### Distance to the site's neighbours and change in volume per atom of germanium-doped crystals that contain oxygen

The table below lists the distance to the site's neighbours and change in volume per atom of 13 germanium-doped crystals that contain oxygen, all calculated with MACE-MPA-0+D3(BJ) in MACE 0.3.16.

```
crystal	crystal structure	defect	mean distance to neighbours (Å)	change in volume (%)
Ca3SnO	Pm-3m	Ge-doped, cell of 40 atoms	3.36	-0.71
Al3NO3	R-3m	Ge-doped, cell of 28 atoms	2.29	9.26
ScInCdO4	R3m	Ge-doped, cell of 28 atoms	2.02	-2.06
AlInCu2O4	P-3m1	Ge-doped, cell of 32 atoms	2.00	1.03
Al2GaInO6	R3	Ge-doped, cell of 40 atoms	1.95	0.10
MgZnAl4O8	F-43m	Ge-doped, cell of 28 atoms	1.95	0.78
Al2SiO5	P-1	Ge-doped, cell of 32 atoms	1.94	0.79
Sr2SnO4	Cmce	Ge-doped, cell of 28 atoms	1.94	-3.16
AlCuO2	R-3m	Ge-doped, +0.8% biaxial strain in the (0001) plane, cell of 28 atoms	1.93	0.96
Sr2NbAlO6	Fm-3m	Ge-doped, cell of 40 atoms	1.90	0.47
AlGaIn2O6	P-6m2	Ge-doped, cell of 40 atoms	1.87	0.02
Zn2GaNO2	Cmc2_1	Ge-doped, cell of 36 atoms	1.85	0.38
NaMgBO3	C2/c	Ge-doped, cell of 36 atoms	1.78	5.17
```

The change in volume per atom ranges from −3.16 % for Ge-doped Sr2SnO4 up to 9.26 % for Ge-doped Al3NO3. We looked for a link between the change in volume per atom and the distance to the site's neighbours, but in this table there is no clear one.